Band gaps of crystals that contain silicon

This table holds calculated band gaps for 12 crystals that contain silicon. The method was HSE06, and the program VASP. Structural relaxation had been carried out earlier with r2SCAN, not with the method of these calculations. The column for mean atomic mass is obtained from the formula of each crystal and not from the calculations.

| crystal | mean atomic mass (u) | band gap (eV) |
|---|---|---|
| Si5C7 (P1) | 18.71 | 1.8 |
| SiO2 (Pbca) | 20.03 | 8.0 |
| TiSiO4 (P-3m1) | 23.32 | 4.8 |
| TiSi2C3 (P6_3mc) | 23.34 | 1.9 |
| ZrTiSi2O8 (Immm) | 26.94 | 2.9 |
| LuScSi2O7 (C2) | 35.28 | 6.7 |
| BSi2As (I-42d) | 35.48 | 0.7 |
| HfSiGeO6 (P2) | 41.69 | 6.3 |
| Si10GePb (Cm) | 46.72 | 0.5 |
| CuSiAsS (R3m) | 49.65 | 1.1 |
| Co3IrSi3Ge (R3) | 65.74 | 0.0 |
| Si5Ge6Sn3 (R3m) | 66.60 | 0.3 |

Of all entries, SiO2 has the largest band gap (8.0 eV) and Co3IrSi3Ge the smallest (0.0 eV). The data indicate that a lower mean atomic mass is usually found alongside a larger band gap. One departure from this concerns LuScSi2O7 and Si5C7. Although the band gap of LuScSi2O7 is larger, at 6.7 eV against 1.8 eV, its mean atomic mass is higher, at 35.28 u against 18.71 u.